**Calculated maximum zone-centre phonon frequency without LO shift, elastic constant C33, formation energy and Debye temperature of crystals that contain phosphorus**

The following table gives calculated maximum zone-centre phonon frequency without LO shift, elastic constant C33, formation energy and Debye temperature for 18 crystals that contain phosphorus. The calculations used PBEsol as implemented in VASP.

```
crystal            max. phonon at Γ, no LO shift (cm⁻¹)  C33 (GPa)  formation energy (eV/atom)  elastic Debye temperature (K)
MgGeP2 (I-42d)                                    381.0      78.64                      −0.295                          377.4
Al5As2P3 (R3m)                                    452.3     155.99                      −0.510                          458.2
InB3P4 (I-42m)                                    724.0     227.31                      −0.089                          662.0
GaAlP2 (P3m1)                                     436.3     180.83                      −0.481                          465.9
Zr2TaP3 (I4/mmm)                                  373.6     409.31                      −1.101                          438.1
B4Sb2AsP (I-42m)                                  699.9     244.29                       0.161                          589.1
Al2GaAs2P (I-4m2)                                 413.1     113.13                      −0.431                          394.6
Ga2BAsP2 (I-4m2)                                  634.5     176.18                      −0.153                          466.6
Ga4SbAs2P (I-42m)                                 347.1     105.76                      −0.271                          328.5
CaAlPO (P6_3mc)                                   779.2     119.79                      −1.962                          531.7
KSnP (P6_3mc)                                     310.9      47.55                      −0.369                          253.2
Ga3In2As4P (R3m)                                  349.8     129.94                      −0.252                          296.6
Al5As3P2 (I-4m2)                                  444.5     115.06                      −0.484                          428.4
MgAgP (P4/nmm)                                    330.6     142.57                      −0.310                          340.5
Al3AsPN (P3m1)                                    663.8     207.34                      −0.497                          442.9
RbAg2PS4 (I-42m)                                  513.3      43.46                      −0.488                          216.6
InB2PN2 (I-4m2)                                   862.7     380.74                      −0.080                          722.8
Ga4InP5 (R3m)                                     381.5     165.79                      −0.341                          395.6
```

Among the crystals listed, InB2PN2 has the highest Debye temperature, at 722.8 K, and RbAg2PS4 the lowest Debye temperature, at 216.6 K. On the whole, the Debye temperature increases with the maximum zone-centre phonon frequency without LO shift, though the trend admits exceptions. RbAg2PS4 has a higher maximum zone-centre phonon frequency without LO shift than Zr2TaP3 (513.3 cm⁻¹ against 373.6 cm⁻¹), yet its Debye temperature is lower, at 216.6 K against 438.1 K. The mean Debye temperature is 610.1 K for the 4 crystals that contain boron and 383.4 K for all other crystals in the table.